**Computed band gap, electron affinity and ionisation energy for a set of films with (001) faces that contain oxygen**

For 11 films with (001) faces that contain oxygen, the band gap, electron affinity and ionisation energy were calculated with LDA, using VASP 6.6.1. The results are given in the table below. Before these calculations, the structures were relaxed with PBEsol.

```
crystal,crystal structure,film,band gap (eV),electron affinity (eV),ionisation energy (eV)
ZrO2(001),P2_1/c,5.2 Å,3.86,3.57,7.4
LiAlO2(001),P4_12_12,11.0 Å,3.83,2.82,6.6
Ba2ZrO4(001),I4/mmm,20.2 Å,2.94,1.21,4.2
Al2O3(001),C2/m,10.9 Å,2.74,4.18,6.9
TaInO4(001),P2/c,7.8 Å,2.58,4.36,6.9
HfTiO4(001),P2_1,5.0 Å,2.55,2.46,5.0
ZrTiO4(001),P2/c,12.7 Å,2.19,4.27,6.5
Si3GeO8(001),Immm,9.1 Å,2.14,5.65,7.8
LiGaO2(001),I4_1/amd,8.5 Å,1.43,4.48,5.9
TiO2(001),I4_1/amd,14.3 Å,1.32,5.24,6.6
SnO2(001),Pa-3,10.2 Å,0.69,7.01,7.7
```

In most cases, a larger electron affinity goes together with a smaller band gap. Compare ZrO2(001) and Ba2ZrO4(001): the electron affinity is larger for ZrO2(001) (3.57 eV as opposed to 1.21 eV), yet the band gap of ZrO2(001) is larger, at 3.86 eV against 2.94 eV. The band gap ranges from 0.69 eV for SnO2(001) to 3.86 eV for ZrO2(001).